# Band gaps for a set of crystals that contain bismuth

Listed here are 6 crystals that contain bismuth together with their band gaps. The calculations used LDA as implemented in GPAW 26.7.0 with local orbitals. Geometries come from a prior relaxation with HSE06+D3. The mean atomic mass is not a calculated result. It follows from the formula.

| crystal | structure | mean atomic mass (u) | band gap (eV) |
|---|---|---|---|
| Bi4As2Se3 | P-3m1 | 135.85 | 0.3 |
| Bi6Te3Se4S2 | Cm | 134.45 | 0.9 |
| Bi6Te3Se2S4 | Cm | 128.19 | 1.0 |
| Bi2TeS2 | R-3m | 121.94 | 1.2 |
| Bi2TeSe2 | R-3m | 140.70 | 0.7 |
| Bi6Te3SeS5 | Cm | 125.06 | 1.1 |

The largest band gap in the table belongs to Bi2TeS2, at 1.2 eV, and the smallest to Bi4As2Se3, at 0.3 eV. Crystals with a higher mean atomic mass mostly have a smaller band gap. Bi2TeSe2 and Bi4As2Se3 go against this: Bi2TeSe2 has the higher mean atomic mass of the two (140.70 u against 135.85 u), yet its band gap is larger, 0.7 eV against 0.3 eV.